Using Quantum ESPRESSO with revPBE+D3(BJ), the band gap and lattice parameter a were calculated for 8 crystals of space group R-3m, and the results are collected below. Mean atomic mass is included as a quantity fixed by the formula, independent of the calculations. It is known that revPBE+D3(BJ) generally underestimates band gaps relative to measurement.

```
crystal  band gap (eV)  mean atomic mass (u)  a (Å)
Sb                 0.0                 121.8   4.30
TlAuO2             0.0                 108.3   3.37
Bi2Se3             0.1                 131.0   4.12
Bi2Te3             0.3                 160.2   4.35
InAgO2             0.4                  63.7   3.28
InCuO2             0.4                  52.6   3.30
NaTlO2             0.8                  64.8   3.39
MgZnO2             2.4                  30.4   3.00
```

In general, the mean atomic mass is lower where the band gap is larger, although the trend is not strict. Bi2Te3 and TlAuO2 run against this tendency. The band gap of Bi2Te3 is larger (0.3 eV against 0.0 eV), yet its mean atomic mass is higher (160.2 u against 108.3 u).